**Calculated lattice thermal conductivity at 300 K, density and mean nearest-neighbour distance for crystals of three elements**

The table below lists the lattice thermal conductivity at 300 K, density and mean nearest-neighbour distance of 13 crystals of three elements. All values were calculated with PBEsol in VASP 6.6.1.

| crystal | structure | lattice thermal conductivity at 300 K (W/(m K)) | density (g/cm³) | mean nearest-neighbour distance (Å) |
|---|---|---|---|---|
| KInTe2 | I4/mcm | 1.4 | 5.10 | 3.0282 |
| AgGaS2 | I-42d | 1.6 | 4.80 | 2.3405 |
| ZnHgSe2 | Pmn2_1 | 1.7 | 6.91 | 2.4922 |
| Na8Se3S | Pm-3m | 3.3 | 2.51 | 2.8693 |
| LaLuO3 | P3m1 | 4.1 | 8.52 | 2.2548 |
| NbGaO4 | I-4m2 | 6.4 | 5.16 | 1.9625 |
| ScInN2 | P4/nmm | 12.8 | 6.55 | 2.2307 |
| CaBe2N2 | I4/mcm | 13.2 | 2.76 | 1.8135 |
| Al3InSb4 | Amm2 | 15.6 | 4.64 | 2.6857 |
| GeSn3O8 | Cmmm | 25.4 | 6.71 | 1.9738 |
| MgZnO2 | Pmc2_1 | 30.2 | 4.26 | 1.9677 |
| B2PN | Pmn2_1 | 77.6 | 3.23 | 1.6733 |
| Al3InN4 | P3m1 | 92.5 | 4.49 | 1.9139 |

Broadly, the mean nearest-neighbour distance moves against the lattice thermal conductivity at 300 K: a higher lattice thermal conductivity at 300 K mostly goes with a smaller mean nearest-neighbour distance. Compare Al3InSb4 with LaLuO3: the lattice thermal conductivity at 300 K of Al3InSb4 is higher (15.6 W/(m K) against 4.1 W/(m K)), while its mean nearest-neighbour distance is larger (2.6857 Å against 2.2548 Å). This runs against the tendency. The same departure from the tendency also appears for MgZnO2 and CaBe2N2: the lattice thermal conductivity at 300 K of MgZnO2 is higher (30.2 W/(m K) versus 13.2 W/(m K)), but its mean nearest-neighbour distance is larger, at 1.9677 Å compared with 1.8135 Å. The 4 crystals that contain nitrogen have a mean lattice thermal conductivity at 300 K of 49.0 W/(m K). For the others the mean is 10.0 W/(m K).